Here are 11 crystals that contain niobium, each with its elastic constant C12, elastic constant C13, transverse speed of sound and volume per atom. None of these numbers is measured. They come from PET-OMat-S calculations that I ran in UPET 0.3.1.

```
crystal,C12 (GPa),C13 (GPa),transverse speed of sound (km/s),volume per atom (Å³)
NbSi2 (P6_422),73,93.2,4.694,14.806
NbCrW2N4 (P3m1),190,159.0,3.861,10.084
Ta2NbB2 (P4/mbm),121,155.5,3.571,12.774
NbAlPb2O6 (P4/mmm),104,110.3,3.389,12.670
Ta3NbC2 (P3m1),116,136.8,2.871,14.035
NbGaCo2 (P4/mmm),139,152.2,2.869,13.095
NbZnNi2 (P4/mmm),119,137.8,2.859,13.226
Ti3TaNb4Ru8 (P4mm),142,172.2,2.759,15.530
Nb6MoN7 (R-3m),211,248.1,2.667,10.934
Ta2NbRu3 (P4/mmm),146,188.3,2.349,16.171
Nb2BiAsS4 (P-3m1),69,43.6,2.238,20.878
```

- Of all the crystals in the table, Nb6MoN7 has the highest elastic constant C12, 211 GPa. The lowest elastic constant C12, 69 GPa, belongs to Nb2BiAsS4.
- The elastic constant C13 and the elastic constant C12 largely move in step: the higher the one, the higher the other, as a rule.
- The tendency does not hold for Ta2NbB2 compared with NbGaCo2. Although the elastic constant C13 of Ta2NbB2 is higher (155.5 GPa against 152.2 GPa), its elastic constant C12, 121 GPa, is lower than the 139 GPa of NbGaCo2.